**Bulk modulus, longitudinal speed of sound, volume per atom and Young's modulus of crystals that contain zinc**

For 13 crystals that contain zinc, the bulk modulus, longitudinal speed of sound, volume per atom and Young's modulus were calculated with SevenNet-l3i5 in SevenNet, and the results are collected in the table.

| crystal | bulk modulus (GPa) | longitudinal speed of sound (km/s) | volume per atom (Å³) | Young's modulus (GPa) |
|---|---|---|---|---|
| MgZnHg3Te5 (Cm) | 36 | 2.9 | 34.92 | 35 |
| ZnSn2PbO4 (I4mm) | 36 | 2.9 | 18.61 | 39 |
| ZnCu2GeTe4 (Ama2) | 44 | 3.3 | 28.33 | 38 |
| Zn3TeSe2 (Imm2) | 52 | 3.9 | 25.50 | 52 |
| ZnHgO2 (P3m1) | 96 | 3.9 | 15.19 | 62 |
| BaSrZnP2 (Cmc2_1) | 45 | 4.1 | 27.44 | 51 |
| Zn3CdSe2S2 (P3m1) | 58 | 4.2 | 23.31 | 54 |
| Zn7SeS6 (R3m) | 68 | 5.0 | 20.72 | 75 |
| Mg2ZnCd3O6 (P2/m) | 113 | 5.3 | 12.36 | 113 |
| Mg3Zn3W2N8 (Pm) | 121 | 5.4 | 12.99 | 114 |
| ZnGa2In2CuO8 (Pm) | 145 | 5.8 | 12.10 | 121 |
| Zn4AlInO7 (P6_3/mmc) | 146 | 6.2 | 12.02 | 133 |
| Mg3ZnF8 (Immm) | 90 | 6.6 | 11.54 | 117 |

- Of the crystals in the table, MgZnHg3Te5 has the largest volume per atom at 34.92 Å³, and Mg3ZnF8 has the smallest, at 11.54 Å³.
- There is a tendency for the volume per atom to be smaller where the Young's modulus is higher.
- Zn3TeSe2 and ZnSn2PbO4 go against this tendency. The Young's modulus of Zn3TeSe2 is higher (52 GPa against 39 GPa), while its volume per atom is larger: 25.50 Å³ against 18.61 Å³.

Whether every one of these crystals can actually be made is not something these calculations reveal. Some are known only on paper.